The following table holds results for 9 crystals of space group P4/mbm that contain oxygen, namely their lattice parameter a and band gap. These were computed with PBEsol in GPAW 26.7.0.

```json
[
  {"crystal": "Sr2ZrHfO6", "a (Å)": 5.7294, "band gap (eV)": 3.9},
  {"crystal": "Sr2HfSnO6", "a (Å)": 5.7087, "band gap (eV)": 3.0},
  {"crystal": "Sr2ZrTiO6", "a (Å)": 5.6132, "band gap (eV)": 2.0},
  {"crystal": "SrTiO3", "a (Å)": 5.5137, "band gap (eV)": 1.9},
  {"crystal": "NaTaO3", "a (Å)": 5.4902, "band gap (eV)": 2.3},
  {"crystal": "SrRuO3", "a (Å)": 5.4891, "band gap (eV)": 0.0},
  {"crystal": "AgSbO3", "a (Å)": 5.4774, "band gap (eV)": 0.0},
  {"crystal": "NaNbO3", "a (Å)": 5.4681, "band gap (eV)": 1.6},
  {"crystal": "MoTeO6", "a (Å)": 5.2149, "band gap (eV)": 0.3}
]
```

The lattice parameter a mostly follows the band gap, so that a larger band gap tends to come with a larger lattice parameter a. SrRuO3 and NaNbO3 are one counterexample. The band gap of NaNbO3 (1.6 eV) is larger than that of SrRuO3 (0.0 eV), but the lattice parameter a of NaNbO3 (5.4681 Å) is smaller than that of SrRuO3 (5.4891 Å). The largest lattice parameter a in the table belongs to Sr2ZrHfO6 (5.7294 Å), and the smallest to MoTeO6 (5.2149 Å).